Crystals that contain oxygen: effective electron mass, density and volume per atom

This table lists 7 crystals that contain oxygen. For each one it gives the effective electron mass, density and volume per atom. All values were calculated with MS0 in VASP.

```
crystal,structure,electron mass (mₑ),density (g/cm³),volume per atom (Å³)
KNbO3,R3m,1.0,4.529,13.20
K2TaNbO6,R3m,0.7,5.711,13.03
SiO2,P2_1,0.6,2.166,15.35
BaTaNO2,P4mm,0.5,8.378,14.44
SrTaNO2,P4mm,0.5,7.629,13.69
LuGaO3,R-3c,0.4,9.046,10.74
Ba2SiGeO6,Fm-3m,0.1,6.777,11.55
```

Put the effective electron mass next to the density. Mostly, when one goes up, the other goes down. Here's an exception. The effective electron mass of BaTaNO2, 0.5 mₑ, is larger than the 0.1 mₑ of Ba2SiGeO6. Even so, the density of BaTaNO2 is higher: 8.378 g/cm³, where Ba2SiGeO6 has 6.777 g/cm³. For the effective electron mass, the two ends are KNbO3 at 1.0 mₑ and Ba2SiGeO6 at 0.1 mₑ.